What follows is a table of volume per atom and density for 10 crystals that contain magnesium, computed with PBE in VASP. Mean atomic mass in the table comes from the formula, not from the calculations.

| crystal | structure | volume per atom (Å³) | mean atomic mass (u) | density (g/cm³) |
|---|---|---|---|---|
| Mg3IrSn2 | P4/mmm | 21.0 | 83.76 | 6.6 |
| Mg2CdSe3 | P6_3mc | 27.9 | 66.32 | 4.0 |
| Mg3Re | Cu3Au type | 17.8 | 64.78 | 6.0 |
| Mg5Se | I4/mmm | 33.6 | 33.42 | 1.7 |
| Mg2HfO4 | I4/mmm | 13.0 | 41.59 | 5.3 |
| MgCd2SeS2 | P-4m2 | 25.1 | 65.37 | 4.3 |
| MgAg2F6 | Fm-3m | 12.3 | 39.34 | 5.3 |
| MgW | Cmmm | 17.1 | 104.07 | 10.1 |
| Mg2BeS5 | P4/mmm | 17.1 | 27.24 | 2.6 |
| MgO | P-6m2 | 11.9 | 20.15 | 2.8 |

By and large, the density is higher for crystals whose mean atomic mass is higher. Not every crystal follows the trend. For Mg2CdSe3 the mean atomic mass is 66.32 u, higher than the 41.59 u of Mg2HfO4, and still its density (4.0 g/cm³) is lower than that of Mg2HfO4 (5.3 g/cm³). With 27.9 Å³ per atom against 13.0 Å³, the atoms of Mg2CdSe3 are spread out more than those of Mg2HfO4. That explains why Mg2CdSe3 is the less dense crystal even though its atoms are heavier. MgW has the highest density here (10.1 g/cm³), and Mg5Se the lowest (1.7 g/cm³). The 3 crystals that contain selenium have a mean density of 3.3 g/cm³, the others one of 5.5 g/cm³.

With PBE, volumes tend to be slightly too large, and densities correspondingly slightly too low.